### Computed maximum shift of a host atom, defect formation energy and maximum gap near the Fermi level of selected point defects in crystals that contain silicon

The table lists the maximum shift of a host atom, defect formation energy and maximum gap near the Fermi level of 9 point defects in crystals that contain silicon, calculated with PBEsol in GPAW.

| crystal | crystal structure | defect | max. shift of a host atom (Å) | defect formation energy (eV) | max. gap near the Fermi level (eV) |
|---|---|---|---|---|---|
| SiGe5N8 | I-4 | Cu interstitial, cell of 29 atoms | 0.503 | 5.7 | 2.04 |
| Si3Ge3N8 | Imm2 | N interstitial, cell of 29 atoms | 0.489 | 5.3 | 0.26 |
| Si9Ge | Cm | Si interstitial, cell of 31 atoms | 0.180 | 3.3 | 0.36 |
| La3AgSiS7 | P6_3 | Ar interstitial, cell of 25 atoms | 1.069 | 3.0 | 1.80 |
| Si3Ge | R3m | Si vacancy (next to 4 Si), cell of 27 atoms | 2.146 | 2.9 | 0.28 |
| SiGe3 | R-3m | Li interstitial, cell of 33 atoms | 0.112 | 0.2 | 0.22 |
| SiGe2 | Imma | Li interstitial, cell of 31 atoms | 0.096 | 0.2 | 0.32 |
| Si2Ge | P3m1 | Si-on-Ge antisite (site 2 of 4), cell of 36 atoms | 0.041 | 0.0 | 0.40 |
| SiGe | P3m1 | Si-on-Ge antisite (next to 3 Ge and 1 Si), cell of 32 atoms | 0.042 | −0.1 | 0.34 |

The smallest maximum shift of a host atom in the table is that of the Si-on-Ge antisite in Si2Ge (0.041 Å), and the largest maximum shift of a host atom is that of the Si vacancy in Si3Ge (2.146 Å). The data show a tendency for the defect formation energy to be higher in crystals whose maximum shift of a host atom is larger. The tendency does not hold for the Si vacancy in Si3Ge relative to the N interstitial in Si3Ge3N8: with 2.146 Å against 0.489 Å, the Si vacancy in Si3Ge has the larger maximum shift of a host atom, but its defect formation energy of 2.9 eV is lower than that of the N interstitial in Si3Ge3N8, 5.3 eV. Only neutral defects are treated, and their energies are referenced to the pure elements, with which atoms are exchanged.